Degree of spin polarisation near the Fermi level and maximum atomic spin moment of selected crystals of space group P3m1

For 8 crystals of space group P3m1 I calculated degree of spin polarisation near the Fermi level and maximum atomic spin moment with LDA. The runs were done in GPAW 26.7.0, and the results are in the table. Geometries come from an earlier relaxation with PBEsol. Mean atomic mass comes from the formula alone, not from the calculations.

| crystal | degree of spin polarisation (%) | mean atomic mass (u) | max. spin moment of an atom (μB) |
|---|---|---|---|
| Fe2NiPt | 60 | 91.37 | 2.62 |
| InCoNi | 44 | 77.48 | 0.85 |
| CoNiCu2 | 61 | 61.18 | 1.54 |
| Co5Ru3 | 10 | 74.73 | 1.58 |
| CoNiMo | 2 | 71.19 | 0.60 |
| CoNiPt | 69 | 104.24 | 1.77 |
| Co2NiPt | 58 | 92.91 | 1.72 |
| Co7Rh3 | 14 | 72.13 | 1.69 |

In most cases, the crystal with the larger maximum atomic spin moment also has the higher mean atomic mass. Co7Rh3 and InCoNi do not fit the tendency. The maximum atomic spin moment of Co7Rh3 is larger (1.69 μB against 0.85 μB), while its mean atomic mass is lower (72.13 u against 77.48 u).

The maximum atomic spin moment of Co2NiPt (1.72 μB) is close to that of Co7Rh3 (1.69 μB). Their mean atomic mass values, 92.91 u and 72.13 u, are not. Of all entries, Fe2NiPt has the largest maximum atomic spin moment, at 2.62 μB. CoNiMo has the smallest, at 0.60 μB. For the 3 entries that contain platinum, the average maximum atomic spin moment comes to 2.04 μB, and for the remainder to 1.25 μB.